# Exercise: comparing electron affinity, ionisation energy and band gap across films that contain boron

We start from a table of 7 films that contain boron. For each one it gives the electron affinity, ionisation energy and band gap, as calculated with SCAN in VASP 6.6.1. The crystal structures used here had been relaxed beforehand with r2SCAN.

```
crystal         crystal structure    film  electron affinity (eV)  ionisation energy (eV)  band gap (eV)
Al2BAsP2(100)                Imm2   3.7 Å                    3.84                    5.98            2.1
AlGa2B3N6(010)                 Cm   4.3 Å                    4.10                    5.14            1.0
B3Sb2As(100)                 Imm2   3.6 Å                    4.11                    5.25            1.1
B6P(0001)                    R-3m   7.9 Å                    4.20                    5.71            1.5
B3P2N(100)                   Imm2   7.5 Å                    4.64                    5.84            1.2
B3SbAs2(010)                 Imm2  10.5 Å                    4.67                    4.89            0.2
B3AsP2(11-20)                P3m1   9.8 Å                    4.94                    5.64            0.7
```

In this set, no crystal has a band gap above that of Al2BAsP2(100) (2.1 eV), and none has one below that of B3SbAs2(010) (0.2 eV). Crystals with a higher ionisation energy mostly have a larger band gap as well. Not every pair follows this. Although B3P2N(100) has a higher ionisation energy than B6P(0001) (5.84 eV against 5.71 eV), its band gap is smaller (1.2 eV against 1.5 eV).